All entries in the table come from r2SCAN calculations in VASP 6.6.1 and give the formation energy and mean nearest-neighbour distance of 11 crystals that contain tantalum. The calculations say nothing about whether every one of these crystals can be made. Some are purely hypothetical.

| crystal | structure | formation energy (eV/atom) | mean nearest-neighbour distance (Å) |
|---|---|---|---|
| TaTlF8 | Amm2 | -2.82 | 1.9932 |
| Ta3NbRu4 | I4/mmm | -0.34 | 2.7128 |
| TaNb5P6 | R3 | -0.26 | 2.4078 |
| TaMoN | I-4m2 | -0.74 | 2.1387 |
| TaNbMoP3 | Amm2 | -0.92 | 2.4916 |
| TiTa3C4 | Pm-3m | -0.85 | 2.2189 |
| TiTaNb2Ru4 | Amm2 | -0.43 | 2.6741 |
| ZrTa3C4 | Pm-3m | -0.81 | 2.2600 |
| Hf4Ta3C7 | C2/m | -1.03 | 2.2583 |
| Ta2MoN3 | P3 | -1.03 | 2.0628 |
| Ta2WMoSi8 | Cmm2 | -0.37 | 2.6304 |

The mean nearest-neighbour distance is usually larger where the formation energy is higher. TaNb5P6 runs against this trend: its formation energy is higher than that of TiTaNb2Ru4 (-0.26 eV/atom against -0.43 eV/atom), yet its mean nearest-neighbour distance is smaller (2.4078 Å against 2.6741 Å). The 4 crystals that contain niobium have a mean formation energy of -0.49 eV/atom, the others one of -1.09 eV/atom. The highest formation energy in the table belongs to TaNb5P6 (-0.26 eV/atom), the lowest formation energy to TaTlF8 (-2.82 eV/atom).